Table of band gaps for crystals of space group C2/m that contain gallium

For 11 crystals of space group C2/m that contain gallium, the table gives the band gaps as calculated in Quantum ESPRESSO at the PBE level. Unlike the other columns, the mean atomic mass is fixed by the formula alone.

| crystal | mean atomic mass (u) | band gap (eV) |
|---|---|---|
| Mg2Al3GaO8 | 23 | 3.82 |
| Al4GaN5 | 25 | 3.23 |
| Al2Ga2SiO8 | 27 | 3.20 |
| Al2Ga2GeO8 | 30 | 2.85 |
| Al2Ga2SnO8 | 34 | 2.50 |
| AlGa2Cu3O6 | 38 | 1.11 |
| Y6AlGaN8 | 46 | 0.58 |
| Y6ScGaN8 | 48 | 0.40 |
| AlGaIn2Cd2O8 | 49 | 1.19 |
| BaSrGa8 | 78 | 0.00 |
| GaIn5Sb6 | 115 | 0.00 |

The band gap decreases at every step of the series Al2Ga2SiO8 3.20 eV, Al2Ga2GeO8 2.85 eV, Al2Ga2SnO8 2.50 eV, where only one element changes down a group. Compared pair by pair, the crystal whose band gap is larger usually has the lower mean atomic mass. AlGaIn2Cd2O8 and Y6AlGaN8 go against this tendency. AlGaIn2Cd2O8 has the larger band gap (1.19 eV against 0.58 eV), yet its mean atomic mass is higher: 49 u against 46 u. The 8 crystals that contain aluminium have a mean band gap of 2.31 eV, the others a mean of 0.13 eV.

The band gaps here come from PBE, which usually underestimates them compared with measurement. Keep in mind that such calculations do not show whether a crystal can be made. Some of the crystals listed exist only on paper.